**Table of elastic constant C11 and bulk modulus for crystals with the rock-salt structure**

The table lists the elastic constant C11 and bulk modulus of 9 crystals with the rock-salt structure, calculated with rSCAN in VASP 6.6.1.

```
crystal,C11 (GPa),bulk modulus (GPa)
VN,673.35,343.4
HfN,638.11,293.7
ZrN,566.86,265.6
MgO,325.19,172.9
ZrAs,310.85,126.0
PbS,143.11,60.2
BaO,133.31,76.7
BaS,99.82,44.4
BaTe,72.04,30.1
```

The elastic constant C11 ranges from 72.04 GPa for BaTe to 673.35 GPa for VN. Across the table, elastic constant C11 and bulk modulus largely rise together.

PbS and BaO do not follow this: PbS has the higher elastic constant C11 (143.11 GPa against 133.31 GPa), but its bulk modulus is lower (60.2 GPa against 76.7 GPa). The 3 crystals that contain nitrogen have a mean elastic constant C11 of 626.11 GPa. For the others, the mean is 180.72 GPa.